### Table: elastic constant C13 and Young's modulus, crystals that contain germanium

For each of 10 crystals that contain germanium, the elastic constant C13 and Young's modulus were calculated with MACE-MPA-0, using MACE 0.3.16, and are entered in the table.

| crystal | structure | C13 (GPa) | Young's modulus (GPa) |
|---|---|---|---|
| Ru3Ge | P6_3/mmc | 212 | 165 |
| Ta3Ir3SiGe2 | P-6 | 197 | 194 |
| Co3NiSi3Ge | R3 | 146 | 255 |
| Ni7Si2Ge2 | P3m1 | 87 | 133 |
| ZrSi5Ge2C4 | R3 | 65 | 134 |
| BaCu2GeO4 | P-3m1 | 53 | 28 |
| Si4Ge2SnC3 | P3m1 | 50 | 58 |
| Ge2Sn5C3 | R3m | 40 | 33 |
| CaSiGe | R3m | 33 | 101 |
| CuGeBiSe | R3m | 30 | 40 |

Ru3Ge has the highest elastic constant C13, at 212 GPa. CuGeBiSe has the lowest, at 30 GPa. Where the Young's modulus is higher, the elastic constant C13 tends to be higher as well. Against the trend, CaSiGe has an elastic constant C13 of 33 GPa, lower than the 53 GPa of BaCu2GeO4, even though its Young's modulus of 101 GPa is higher than the 28 GPa of BaCu2GeO4. Co3NiSi3Ge and Ru3Ge also go against the trend. Co3NiSi3Ge has the higher Young's modulus (255 GPa against 165 GPa), yet its elastic constant C13 is lower (146 GPa against 212 GPa).